# Table: maximum instantaneous d-shell moment, Sommerfeld coefficient and quasiparticle mass enhancement for crystals of two elements

For 12 crystals of two elements, maximum instantaneous d-shell moment, Sommerfeld coefficient and quasiparticle mass enhancement were calculated with PBEsol+DMFT using w2dynamics and are tabulated below. The structures used here were not relaxed with the same method. They had been relaxed with r2SCAN first. The calculations assume a paramagnet at 600 K. The mean atomic mass is listed for reference. It was not computed. It is fixed by the formula.

| crystal | mean atomic mass (u) | max. instantaneous moment of a d shell (μB) | Sommerfeld coefficient γ (mJ/(K²·mol of atoms)) | mass enhancement |
|---|---|---|---|---|
| PdPt (P4/mmm) | 150.8 | 0.770 | 4.1 | 1.07 |
| PdPt3 (Cmmm) | 172.9 | 0.757 | 4.3 | 1.05 |
| Nb3Pd (Cmmm) | 96.3 | 1.752 | 2.3 | 1.11 |
| Fe3As (Cu3Au type) | 60.6 | 2.402 | 44.3 | 5.34 |
| RuSi (CsCl type) | 64.6 | 1.400 | 0.3 | 1.06 |
| TaPd3 (P6_3/mmc) | 125.1 | 0.772 | 1.3 | 1.01 |
| MnGa2 (P4/mmm) | 64.8 | 2.408 | 10.6 | 3.43 |
| Ti5S4 (I4/m) | 40.8 | 1.623 | 2.3 | 1.24 |
| VW (Fd-3m) | 117.4 | 1.851 | 2.8 | 1.20 |
| Hf2Co (I4/mcm) | 138.6 | 1.433 | 2.8 | 1.12 |
| Ta5V (Cmmm) | 159.3 | 1.933 | 3.8 | 1.14 |
| PdSi (Pnma) | 67.3 | 0.779 | 0.6 | 1.01 |

Now compare quasiparticle mass enhancement and maximum instantaneous d-shell moment. Crystals with a larger quasiparticle mass enhancement mostly have a larger maximum instantaneous d-shell moment as well. This is a tendency, not a strict rule. Here is a case that breaks the rule. PdPt has a quasiparticle mass enhancement of 1.07, PdSi one of 1.01. So the quasiparticle mass enhancement is larger for PdPt. Its maximum instantaneous d-shell moment is 0.770 μB, though, and that is smaller than 0.779 μB for PdSi.